A look at crystals of two elements through their elastic constant C44, mean nearest-neighbour distance and Poisson's ratio

The table below lists the elastic constant C44, mean nearest-neighbour distance and Poisson's ratio of 14 crystals of two elements, all calculated with PBEsol in VASP.

| crystal | structure | C44 (GPa) | mean nearest-neighbour distance (Å) | Poisson's ratio |
|---|---|---|---|---|
| ZnSe | zinc blende | 39.7 | 2.4413 | 0.31 |
| Mg2Cu | antifluorite | 9.7 | 2.6920 | 0.37 |
| Nb2Cu | P4/mmm | 31.6 | 2.5744 | 0.40 |
| Au3N | ReO3 type | 9.7 | 2.1199 | 0.41 |
| TaHg3 | Cu3Au type | 61.0 | 3.0171 | 0.34 |
| NiN | zinc blende | 49.4 | 1.8467 | 0.44 |
| HgSe | zinc blende | 22.2 | 2.6612 | 0.37 |
| TaN | I4_1md | 249.8 | 2.2074 | 0.20 |
| Al3Pd2 | P-3m1 | 71.1 | 2.5322 | 0.28 |
| IrF3 | R-3c | 54.5 | 2.0112 | 0.30 |
| Hf2Si | I4/mcm | 127.5 | 2.7046 | 0.22 |
| Al2Ir | P4/mmm | 63.8 | 2.5453 | 0.29 |
| LiBr | rock salt | 19.9 | 2.7049 | 0.23 |
| PdSi2 | I4/mcm | 17.3 | 2.4490 | 0.39 |

Of the crystals in the table, 3 contain nitrogen. Their mean elastic constant C44 is 103.0 GPa, against 47.1 GPa for the others. There is a general tendency in the table for a higher elastic constant C44 to go along with a lower Poisson's ratio.

The tendency does not hold everywhere. Compared with LiBr, TaHg3 has a higher elastic constant C44 (61.0 GPa against 19.9 GPa) but a higher Poisson's ratio (0.34 against 0.23). Likewise, when NiN is compared with Mg2Cu, the elastic constant C44 is higher for NiN (49.4 GPa, against 9.7 GPa for Mg2Cu), but the Poisson's ratio of NiN is higher than that of Mg2Cu, with 0.44 against 0.37.